Below are calculated densities of states near the Fermi level for 9 crystals that contain vanadium. Method: WC, program: SIESTA 5.4.2. Structures: relaxed earlier with r2SCAN, then used as they were. Mean atomic mass is listed for reference. It follows from the formula.

| crystal | structure | mean atomic mass (u) | DOS within 0.2 eV of the Fermi level (states/eV per atom) |
|---|---|---|---|
| RbV2SbO6 | I-42m | 41 | 0.391 |
| VPt | Pmma | 123 | 0.991 |
| Ta2Nb2VN5 | P-6m2 | 67 | 0.099 |
| Ta2VWN4 | P3m1 | 82 | 0.255 |
| V2Zn5In | C222 | 68 | 0.463 |
| V7Cu | Im-3m | 53 | 1.310 |
| V7Rh | Im-3m | 57 | 1.239 |
| V7Pt | Im-3m | 69 | 0.973 |
| Ti2VSiC4 | P3m1 | 28 | 0.452 |

Within this table, knowing the density of states near the Fermi level doesn't help much in guessing the mean atomic mass.